# Crystals of space group I-42d: formation energy, volume per atom and minimum direct gap

Listed: 6 crystals of space group I-42d, with their formation energy, volume per atom and minimum direct gap from r2SCAN calculations in the unnamed plane-wave code.

```
crystal  formation energy (eV/atom)  volume per atom (Å³)  minimum direct gap (eV)
MgZnS2                        -1.32                 21.10                     3.39
BeCN2                         -0.49                  6.10                     4.36
MgHgS2                        -0.94                 24.23                     1.70
CO2                           -0.99                  7.56                     8.97
MgCdS2                        -1.25                 23.96                     2.71
MgZnTe2                       -0.80                 31.13                     2.42
```

Formation energy: maximum -0.49 eV/atom (BeCN2), minimum -1.32 eV/atom (MgZnS2). Minimum direct gap and formation energy appear unrelated in these data. The formation energy rises step by step along MgZnS2 -1.32 eV/atom, MgCdS2 -1.25 eV/atom, MgHgS2 -0.94 eV/atom, where one element is replaced by the next in its group. Mean formation energy: -1.17 eV/atom for the 3 crystals that contain sulfur, -0.76 eV/atom for the rest.